**The substitution energy, change in volume per atom and density of states near the Fermi level of cobalt-doped crystals**

Below you will find 10 cobalt-doped crystals. Their substitution energy, change in volume per atom and density of states near the Fermi level were calculated with PBE, and VASP was the program used.

```
crystal     crystal structure                      defect  substitution energy (eV)  change in volume (%)  DOS within 0.4 eV of the Fermi level (states/eV per atom)
Si5C                     P3m1  Co-doped, cell of 24 atoms                     0.624                -3.834                                                       0.24
PtSi                     Pnma  Co-doped, cell of 32 atoms                     0.109                -1.471                                                       0.27
Lu2AgIrBi2                R3m  Co-doped, cell of 24 atoms                     0.912                -1.326                                                       0.17
Sr3CrN3                P6_3/m  Co-doped, cell of 28 atoms                     2.121                -1.314                                                       0.35
NiSi2                fluorite  Co-doped, cell of 24 atoms                    -0.645                -1.108                                                       0.26
Mg3ZnN                  Pm-3m  Co-doped, cell of 35 atoms                     1.309                -0.679                                                       0.38
Ru                        hcp  Co-doped, cell of 36 atoms                     0.362                -0.581                                                       0.85
FeNiB2                   Amm2  Co-doped, cell of 24 atoms                    -0.269                -0.471                                                       0.46
AlNiAg                   I4mm  Co-doped, cell of 27 atoms                     0.552                -0.093                                                       0.43
FeB4                     Pnnm  Co-doped, cell of 40 atoms                     0.663                 0.048                                                       0.36
```

Among these crystals, Co-doped Sr3CrN3 has the highest substitution energy (2.121 eV). The lowest value, -0.645 eV, is found for Co-doped NiSi2. In this set of crystals, the substitution energy does not tell us much about the density of states near the Fermi level. The two show no clear connection. The 3 crystals that contain nickel have a mean substitution energy of -0.121 eV. For the others, the mean is 0.871 eV.

All defects here are neutral. Their energies refer to atoms exchanged with the pure elements.